### Crystals of two elements, with calculated Young's modulus, transverse speed of sound and mean nearest-neighbour distance

This table gives the Young's modulus, transverse speed of sound and mean nearest-neighbour distance of 12 crystals of two elements. The values come from MACE-MPA-0 calculations run in MACE 0.3.16.

| crystal | structure | Young's modulus (GPa) | transverse speed of sound (km/s) | mean nearest-neighbour distance (Å) |
|---|---|---|---|---|
| TmSc | WC type | 69 | 2.07 | 3.3274 |
| ZnPt3 | Cu3Au type | 177 | 1.91 | 2.7768 |
| AlPt3 | Cu3Au type | 231 | 2.27 | 2.7740 |
| FePd | NiAs type | 167 | 2.56 | 2.6903 |
| V7Ru | Im-3m | 177 | 3.04 | 2.5979 |
| Ga2Ru | Fddd | 206 | 2.94 | 2.5814 |
| Ni3Ag2 | R-3m | 122 | 2.19 | 2.5507 |
| Fe7Pt | Cmmm | 210 | 2.86 | 2.5070 |
| Al2Co | P4/mmm | 190 | 4.22 | 2.4349 |
| Mo3B | Cmcm | 248 | 3.11 | 2.3283 |
| MgO | zinc blende | 134 | 4.32 | 1.9934 |
| TiO2 | C2/m | 159 | 4.07 | 1.8682 |

Crystals with a larger mean nearest-neighbour distance mostly have a lower transverse speed of sound. This is a tendency, and exceptions occur. FePd and Ni3Ag2 go against this tendency. FePd has the larger mean nearest-neighbour distance of the two (2.6903 Å against 2.5507 Å). Yet its transverse speed of sound is higher (2.56 km/s against 2.19 km/s). The highest transverse speed of sound in the table belongs to MgO, at 4.32 km/s. The lowest belongs to ZnPt3, at 1.91 km/s. Among the crystals, 3 contain platinum. Their mean transverse speed of sound is 2.35 km/s, against 3.17 km/s for the rest.